### Crystals of space group I-4 compared by formation energy, transverse speed of sound, Young's modulus and elastic constant C12

For 9 crystals of space group I-4, the formation energy, transverse speed of sound, Young's modulus and elastic constant C12 were computed with PET-OMat-S, using UPET 0.3.1. The results are given in the table.

| crystal | formation energy (eV/atom) | transverse speed of sound (km/s) | Young's modulus (GPa) | C12 (GPa) |
|---|---|---|---|---|
| Cd4HgTe5 | -0.3994 | 1.473 | 33.89 | 24.9 |
| Na2BeSnS4 | -0.8964 | 2.385 | 40.33 | 25.4 |
| Mg4HgTe5 | -0.7311 | 1.523 | 28.00 | 25.8 |
| MgCu2SnTe4 | -0.3173 | 1.777 | 44.18 | 35.0 |
| Si9Pb | 0.1158 | 3.818 | 124.77 | 42.6 |
| Si9Sn | 0.0441 | 4.342 | 131.73 | 43.6 |
| Si9Ge | 0.0056 | 4.758 | 143.78 | 44.8 |
| MnCuAgSnSe4 | -0.3187 | 1.719 | 42.68 | 46.1 |
| BeAg2SnS4 | -0.4538 | 2.149 | 56.24 | 53.0 |

Of all the crystals listed, Si9Ge has the highest Young's modulus, at 143.78 GPa. The lowest value belongs to Mg4HgTe5, at 28.00 GPa. Crystals with a higher Young's modulus mostly have a higher transverse speed of sound as well, though this is a tendency and not a strict rule. Compare MgCu2SnTe4 with Na2BeSnS4. Although MgCu2SnTe4 has the higher Young's modulus (44.18 GPa versus 40.33 GPa), its transverse speed of sound of 1.777 km/s is lower than the 2.385 km/s of Na2BeSnS4. The series Si9Ge 143.78 GPa, Si9Sn 131.73 GPa, Si9Pb 124.77 GPa replaces one element by the next one down its group each time. The Young's modulus goes down at each step. The mean Young's modulus is 133.43 GPa for the 3 crystals that contain silicon and 40.89 GPa for all others.